The table lists 7 crystals that contain nitrogen. For each crystal it gives the elastic constant C12 and formation energy. All values were calculated with PBEsol in VASP.

```
crystal,structure,C12 (GPa),formation energy (eV/atom)
Li2GeN2,I4/mmm,20.16,-0.179
WN,wurtzite,257.07,-0.231
AlIn3N4,P-43m,125.93,-0.357
Li5HfAs2N,P4/mmm,30.13,-0.798
ZrSiCN,P4/mmm,89.25,-0.465
ZrPbN2,R-3m,83.70,-0.733
TaMoN,P4/nmm,228.46,-0.909
```

The elastic constant C12 does not follow the formation energy in any clear way here. The elastic constant C12 ranges from 20.16 GPa to 257.07 GPa. The low end is Li2GeN2. The high end is WN.